**Density, minimum optical phonon frequency and density of states near the Fermi level computed for crystals of space group R3m**

The table below lists the density, minimum optical phonon frequency and density of states near the Fermi level of 7 crystals of space group R3m, all calculated with PBE in the unnamed code.

```
crystal	density (g/cm³)	min. optical phonon at Γ (cm⁻¹)	DOS within 0.2 eV of the Fermi level (states/eV per atom)
NbBC2	5.1	160.80	0.09
Ti4CrFe2Ni	6.5	158.26	0.72
TiTaSiC	8.2	143.27	0.61
TaAlWC	11.8	120.71	0.74
In2AsN	5.9	53.25	0.20
Zr2Hf2N3	10.1	36.21	0.65
HgGeSnO	6.7	-48.14	0.17
```

As a rule, though not in every case, the crystals with a higher density of states near the Fermi level are also those with a higher density. Ti4CrFe2Ni and TiTaSiC run against this tendency. Although the density of states near the Fermi level of Ti4CrFe2Ni is higher, 0.72 states/eV per atom as against 0.61 states/eV per atom, its density (6.5 g/cm³) is lower than that of TiTaSiC (8.2 g/cm³).

In the phonon table, negative frequencies stand for imaginary ones, and an imaginary frequency means that the structure is not stable in this form.